A table of surface energy and mean nearest-neighbour distance for films with (11-20) faces

Here we have 16 films with (11-20) faces. For each one the table gives the surface energy and mean nearest-neighbour distance. These are calculated values, from SevenNet-l3i5 runs in SevenNet 0.13.0.

| crystal | crystal structure | film | surface energy (J/m²) | mean nearest-neighbour distance (Å) |
|---|---|---|---|---|
| ZrHfN2(11-20) | P-6m2 | 7.9 Å | 1.983 | 2.1671 |
| GaAlN2(11-20) | P3m1 | 9.5 Å | 1.916 | 1.8776 |
| Ta2AsP(11-20) | P-6m2 | 6.7 Å | 1.869 | 2.5282 |
| Al2CO(11-20) | R3m | 4.8 Å | 1.364 | 1.8582 |
| MgZnO2(11-20) | P3m1 | 9.9 Å | 1.102 | 1.9517 |
| Ti2S2O(11-20) | P-6m2 | 6.7 Å | 1.091 | 2.1579 |
| Al2AsP(11-20) | R3m | 13.8 Å | 0.754 | 2.3876 |
| BaPtSb(11-20) | P-6m2 | 11.3 Å | 0.502 | 2.8721 |
| Al2InAsN2(11-20) | P3m1 | 3.5 Å | 0.444 | 1.9545 |
| ZnS(11-20) | P6_3mc | 9.5 Å | 0.420 | 2.3105 |
| GaAlSb2(11-20) | R3m | 4.4 Å | 0.400 | 2.6437 |
| Zn2TeSe(11-20) | R3m | 6.3 Å | 0.272 | 2.4832 |
| CdSe(11-20) | wurtzite | 6.4 Å | 0.261 | 2.6261 |
| InSb(11-20) | wurtzite | 9.4 Å | 0.255 | 2.8600 |
| Cs2O(11-20) | R-3m | 10.3 Å | 0.244 | 2.6964 |
| Mg3Te2S(11-20) | P3m1 | 4.4 Å | 0.232 | 2.5597 |

For ZrHfN2(11-20) the surface energy is 1.983 J/m². No crystal in the table goes above that. For Mg3Te2S(11-20) it is 0.232 J/m², and none goes below. Now compare surface energy and mean nearest-neighbour distance. Crystals with a higher surface energy mostly have a smaller mean nearest-neighbour distance. This is a tendency, not a strict rule. Here is a case that breaks the rule. Ta2AsP(11-20) has a surface energy of 1.869 J/m², Al2InAsN2(11-20) one of 0.444 J/m². So the surface energy is higher for Ta2AsP(11-20). Its mean nearest-neighbour distance is 2.5282 Å, though, and that is larger than 1.9545 Å for Al2InAsN2(11-20).